Computed minimum direct gaps of crystals of two elements

This table holds minimum direct gaps of 13 crystals of two elements. None of it is measured. I calculated everything with PBE in GPAW. All structures had been relaxed with PBEsol first. The mean atomic mass is not computed. I derived it from the formula.

```
crystal    structure  mean atomic mass (u)  minimum direct gap (eV)
GaSb     zinc blende                    96                     0.15
SrO        rock salt                    52                     3.44
TiO2        P4_2/nmc                    27                     2.51
Si7Ge5            Cm                    47                     0.75
Si5Sn           Imm2                    43                     0.58
NaH        rock salt                    12                     4.78
RuP2            Pnnm                    54                     0.98
BeF2        fluorite                    16                     7.42
MgTe          P6_3mc                    76                     2.50
GeO2          P3_221                    35                     3.54
Y2O3            R-3c                    45                     4.72
SiO2            Pbcn                    20                     5.41
FeS2            Pa-3                    40                     0.36
```

BeF2 has the largest minimum direct gap in the table, 7.42 eV. GaSb has the smallest, 0.15 eV. Where the mean atomic mass is higher, the minimum direct gap is mostly smaller. One exception: SrO has a higher mean atomic mass than FeS2, 52 u against 40 u, but its minimum direct gap is larger, 3.44 eV against 0.36 eV.